### Comparing volume per atom, density of states near the Fermi level and density across crystals of space group Fm-3m

For 13 crystals of space group Fm-3m, the volume per atom, density of states near the Fermi level and density were calculated with optB86b-vdW. The calculations were done in VASP 6.6.1. The table shows the results. The mean atomic mass column was not calculated. It comes from the formula of each crystal.

\begin{tabular}{lrrrr}
\hline
crystal & volume per atom (Å³) & mean atomic mass (u) & DOS within 0.2 eV of the Fermi level (states/eV per atom) & density (g/cm³) \\
\hline
ScPb2PS6 & 20.953 & 68.27 & 0.48 & 5.41 \\
TiPd7 & 14.847 & 99.10 & 1.12 & 11.08 \\
TiIr7 & 14.368 & 174.18 & 0.64 & 20.13 \\
AlIr7 & 14.274 & 171.57 & 0.79 & 19.96 \\
TiRh7 & 13.838 & 96.03 & 0.89 & 11.52 \\
Ba2RuSnO6 & 13.753 & 59.04 & 0.47 & 7.13 \\
AlRh7 & 13.701 & 93.42 & 1.00 & 11.32 \\
AlRu7 & 13.615 & 91.81 & 1.17 & 11.20 \\
TiSnH6 & 13.519 & 21.58 & 0.93 & 2.65 \\
Ba2TiRuO6 & 12.890 & 51.96 & 0.27 & 6.69 \\
TiCu7 & 12.375 & 61.59 & 0.74 & 8.26 \\
Ba2AlRuO6 & 12.308 & 49.87 & 0.25 & 6.73 \\
Ba2RuBO6 & 11.341 & 48.25 & 0.42 & 7.07 \\
\hline
\end{tabular}

The table spans values of the volume per atom from 11.341 Å³ to 20.953 Å³. The top value is found for ScPb2PS6. The bottom value is found for Ba2RuBO6. Crystals with a larger volume per atom tend to have a higher mean atomic mass as well. This is a general trend and not a strict rule. The trend does not hold for ScPb2PS6 and AlIr7. ScPb2PS6 has a volume per atom of 20.953 Å³, while AlIr7 has 14.274 Å³. However, ScPb2PS6 has a mean atomic mass of 68.27 u, which is lower than the 171.57 u of AlIr7. AlRu7 and TiSnH6 have nearly the same volume per atom, 13.615 Å³ and 13.519 Å³. Their mean atomic mass, however, is clearly different: 91.81 u against 21.58 u.

Calculations of this kind do not show whether all of these crystals can be made. Some of them exist only on paper.